Calculated band gap and ionisation energy of sheets that contain tin

For 9 sheets that contain tin we list here the band gap and ionisation energy, which were obtained from calculations with HSE06@PBE, carried out in GPAW. It should be said that the structures were not relaxed in these calculations but had been relaxed beforehand with r2SCAN+D3(BJ).

<table>
<tr><th>crystal</th><th>form</th><th>band gap (eV)</th><th>ionisation energy (eV)</th></tr>
<tr><td>SnF4</td><td>4 layers</td><td>5.83</td><td>12.605</td></tr>
<tr><td>SnS2</td><td>4 layers</td><td>2.36</td><td>7.300</td></tr>
<tr><td>Pt2SnSe4S2</td><td>single layer</td><td>2.35</td><td>6.455</td></tr>
<tr><td>PtSn2S6</td><td>2 layers</td><td>2.29</td><td>6.901</td></tr>
<tr><td>PtSnS4</td><td>2 layers</td><td>1.84</td><td>6.640</td></tr>
<tr><td>HfSn3S8</td><td>2 layers</td><td>1.81</td><td>7.359</td></tr>
<tr><td>SnPbI6</td><td>single layer</td><td>1.52</td><td>6.670</td></tr>
<tr><td>Sn4TeSe4S3</td><td>2 layers</td><td>1.24</td><td>6.334</td></tr>
<tr><td>SnSe2</td><td>parallel, Se over Sn</td><td>1.20</td><td>6.430</td></tr>
</table>

The largest band gap in the table belongs to SnF4 and the smallest to SnSe2, the two values being 5.83 eV and 1.20 eV. The band gap broadly follows the ionisation energy, so that crystals whose ionisation energy is higher tend to have a band gap that is larger too. A departure from this tendency is seen for HfSn3S8 and Pt2SnSe4S2. Of the two, HfSn3S8 has the higher ionisation energy, 7.359 eV compared with 6.455 eV, whereas its band gap, 1.81 eV, is smaller than the 2.35 eV of Pt2SnSe4S2.